Crystals that contain gallium: density, mean nearest-neighbour distance and formation energy

Calculations with PBE+D3(BJ), run in Quantum ESPRESSO, supplied the density, mean nearest-neighbour distance and formation energy of the 14 crystals that contain gallium collected in the table below.

| crystal | structure | density (g/cm³) | mean nearest-neighbour distance (Å) | formation energy (eV/atom) |
|---|---|---|---|---|
| Ga2B4AsN5 | P3m1 | 4.21 | 1.720 | -0.47 |
| Al2GaB3As3N3 | P-62m | 3.80 | 1.880 | -0.07 |
| LiGaO2 | P4mm | 3.51 | 1.895 | -1.57 |
| GaN | wurtzite | 6.03 | 1.955 | -0.56 |
| AlGaAsN | P-6m2 | 3.89 | 2.139 | 0.46 |
| Ga2SeS | P3m1 | 4.53 | 2.411 | -0.64 |
| GaSbP2 | P3m1 | 4.21 | 2.429 | 0.06 |
| GaAuSeS | P-6m2 | 6.47 | 2.433 | -0.10 |
| GaInS2 | P-3m1 | 4.34 | 2.441 | -0.63 |
| GaInSeS | Cm | 5.32 | 2.449 | -0.55 |
| GaAgSeS | R3m | 5.51 | 2.454 | -0.03 |
| GaSe | R3m | 5.07 | 2.459 | -0.56 |
| GaSe | P-6m2 | 5.04 | 2.462 | -0.56 |
| GaInSe2 | P-6m2 | 5.30 | 2.555 | -0.50 |

- The formation energy spans a range from -1.57 eV/atom for LiGaO2 up to 0.46 eV/atom for AlGaAsN.
- Comparing the mean nearest-neighbour distance with the formation energy reveals no obvious pattern among these crystals.
- Although Al2GaB3As3N3 and LiGaO2 share almost the same mean nearest-neighbour distance, namely 1.880 Å and 1.895 Å, they differ markedly in formation energy, with -0.07 eV/atom and -1.57 eV/atom.